We calculated the formation energy, net spin moment per atom and band gap of 10 crystals of space group R3c with PBE, using SIESTA, and the results are given below.

\begin{tabular}{lrrr}
\hline
crystal & formation energy (eV/atom) & net moment per atom (μB) & band gap (eV) \\
\hline
MnGeO3 & -1.46 & 0.00 & 0.00 \\
CoNiO3 & -0.93 & 0.20 & 0.00 \\
TiFeO3 & -2.29 & 0.80 & 0.00 \\
MnGeS3 & -0.39 & 0.01 & 0.00 \\
VIrO3 & -1.36 & 0.00 & 0.25 \\
TiVO3 & -2.70 & 0.00 & 0.31 \\
TiMnO3 & -2.57 & 1.00 & 0.88 \\
CrInO3 & -1.72 & 0.60 & 0.96 \\
ZrMnO3 & -2.72 & 1.00 & 1.62 \\
HfMnO3 & -2.77 & 1.00 & 1.96 \\
\hline
\end{tabular}

The formation energy ranged from −2.77 eV/atom for HfMnO3 to −0.39 eV/atom for MnGeS3. Where the formation energy was higher, the band gap was usually smaller. A counterexample was VIrO3 compared with TiFeO3. Its formation energy of −1.36 eV/atom exceeded the −2.29 eV/atom of TiFeO3, but its band gap of 0.25 eV was larger than the 0.00 eV of TiFeO3. In the series TiMnO3 −2.57 eV/atom, ZrMnO3 −2.72 eV/atom, HfMnO3 −2.77 eV/atom, where one element moved down its group, the formation energy fell at each step.